Using VASP with optB88-vdW, the minimum direct gaps were calculated for 10 crystals of three elements. The table below shows what came out. The crystal structures used here were relaxed beforehand with a different method, PBE+D3(BJ). The mean atomic mass is given for reference. It follows from the formula and is not something the calculations produce.

```
crystal  structure  mean atomic mass (u)  minimum direct gap (eV)
Sc2SeS2      P-3m1                    47                     1.56
BiSCl         Pnma                    92                     1.86
BiIO        P4/nmm                   117                     1.83
ZrHfBr8         P2                    91                     2.77
AlInS3          Cm                    48                     1.85
Hg2IO         C2/c                   136                     0.96
ZrHfS4        P2/m                    66                     0.90
NbBiC2         R3m                    81                     0.98
Bi2S2O      P4/nmm                   100                     0.91
GaCuCl4       P2/m                    46                     0.70
```

It is natural to ask whether the minimum direct gap and the mean atomic mass are linked. For the crystals in this table, there is no clear sign that they are. Among these crystals, the minimum direct gap is largest for ZrHfBr8, where it reaches 2.77 eV. It is smallest for GaCuCl4, at 0.70 eV. For BiIO the minimum direct gap is 1.83 eV, and for AlInS3 it is 1.85 eV, which is very close. The mean atomic mass of the two is not close at all: 117 u compared with 48 u.